### Band gap and effective electron mass of sheets that contain sulfur

This memo covers 6 sheets that contain sulfur. For each one the table gives the band gap and effective electron mass, calculated with r2SCAN+rVV10 in VASP 6.6.1. All structures used here had already been relaxed with r2SCAN+D3(BJ).

| crystal | form | band gap (eV) | electron mass (mₑ) |
|---|---|---|---|
| In4Se3S | single layer | 2.07 | 0.2 |
| InS | 3 layers | 1.64 | 0.2 |
| Ga4SeS3 | 3 layers | 2.10 | 0.2 |
| Hf2Se3S | 2 layers | 0.91 | 0.4 |
| WMo3S8 | 2 layers | 1.29 | 0.4 |
| Mo4Se7S | 2 layers | 1.18 | 0.5 |

The data show an inverse link between effective electron mass and band gap, although some crystals may not follow it. Not every crystal fits. Compared with Hf2Se3S, Mo4Se7S has a larger effective electron mass (0.5 mₑ versus 0.4 mₑ) but a larger band gap (1.18 eV versus 0.91 eV). Ga4SeS3 has the largest band gap in the table, at 2.10 eV, and Hf2Se3S the smallest band gap, at 0.91 eV.